### Comparing electronic permittivity and elastic constant C11 across crystals that contain sulfur

For 9 crystals that contain sulfur, the electronic permittivity and elastic constant C11 were calculated with PBEsol. The calculations were done in VASP 6.6.1. The table shows the results.

| crystal | structure | electronic relative permittivity | C11 (GPa) |
|---|---|---|---|
| CsLiS | P4/nmm | 4.371 | 47.23 |
| LiYS2 | I-42d | 4.468 | 32.94 |
| Ca3SeS2 | P-3m1 | 5.439 | 107.78 |
| LiS3I | P6_3 | 5.172 | 14.95 |
| Na3NbS4 | P-43m | 2.373 | 21.88 |
| La2S3 | P-3m1 | 7.312 | 103.97 |
| Be3HgSe2S2 | P3m1 | 6.778 | 119.62 |
| LiGaS2 | I-42d | 5.018 | 66.71 |
| Y2S3 | P-3m1 | 7.467 | 100.22 |

The table spans values of the elastic constant C11 from 14.95 GPa to 119.62 GPa. The top value is found for Be3HgSe2S2. The bottom value is found for LiS3I. The columns for electronic permittivity and elastic constant C11 show a trend. The elastic constant C11 mostly increases as the electronic permittivity increases. The trend does not hold for LiS3I and CsLiS. LiS3I has an electronic permittivity of 5.172, while CsLiS has 4.371. However, LiS3I has an elastic constant C11 of 14.95 GPa, which is lower than the 47.23 GPa of CsLiS. Another case is Y2S3 compared with Ca3SeS2. Here Y2S3 has 7.467 for the electronic permittivity and Ca3SeS2 has 5.439. For the elastic constant C11, the value of Y2S3 is 100.22 GPa and that of Ca3SeS2 is 107.78 GPa. This means that Y2S3 has the higher electronic permittivity but a lower elastic constant C11. The 4 crystals that contain lithium have a mean elastic constant C11 of 40.46 GPa. The other crystals have a mean elastic constant C11 of 90.69 GPa.